Crystals that contain niobium: mean nearest-neighbour distance and density

We calculated the mean nearest-neighbour distance and density of 8 crystals that contain niobium. The method was PBE. The program was the unnamed code. The results are collected in the table below.

| crystal | mean nearest-neighbour distance (Å) | density (g/cm³) |
|---|---|---|
| TaNb3Sb4 (Cm) | 2.80 | 9.17 |
| TiNbAl4 (Amm2) | 2.72 | 4.28 |
| Nb3Ni8 (C2/m) | 2.57 | 8.94 |
| Ti2Ta2NbSi5 (R3m) | 2.56 | 6.81 |
| TiNb3N4 (Imm2) | 2.20 | 7.45 |
| Hf2Nb5N7 (C2/m) | 2.20 | 9.81 |
| Ti2NbN3 (P-3m1) | 2.14 | 6.39 |
| HfNbO4 (P2_1/c) | 2.06 | 7.45 |

Let us start with the density. Hf2Nb5N7 has the highest density in the table, at 9.81 g/cm³. TiNbAl4 has the lowest, at 4.28 g/cm³. The density and the mean nearest-neighbour distance do not follow each other in any clear way. Knowing one does not tell you the other in this table.